### Calculated band gaps for crystals of space group P4/mmm that contain lead

The band gaps of 7 crystals of space group P4/mmm that contain lead follow. They were calculated with ABINIT 10.8.3, using AM05. The atomic positions and cells were relaxed with PBE before this step. The mean atomic mass is taken directly from the formula.

<table>
<tr><th>crystal</th><th>mean atomic mass (u)</th><th>band gap (eV)</th></tr>
<tr><td>CaTi2PbO6</td><td>44</td><td>1.9</td></tr>
<tr><td>ZrTiPb2O6</td><td>65</td><td>1.7</td></tr>
<tr><td>TiSnPb2O6</td><td>68</td><td>1.9</td></tr>
<tr><td>HfTiPb2O6</td><td>74</td><td>1.7</td></tr>
<tr><td>Cs2HgPbF6</td><td>79</td><td>0.5</td></tr>
<tr><td>NaPb</td><td>115</td><td>0.0</td></tr>
<tr><td>Pb2SeS</td><td>131</td><td>0.3</td></tr>
</table>

Split the table. The 4 crystals that contain oxygen average 1.8 eV in band gap. The others average 0.3 eV. In most cases a larger band gap goes with a lower mean atomic mass. This is a tendency, not a law. An exception: TiSnPb2O6 has a larger band gap than ZrTiPb2O6 (1.9 eV against 1.7 eV). Its mean atomic mass is higher all the same (68 u against 65 u).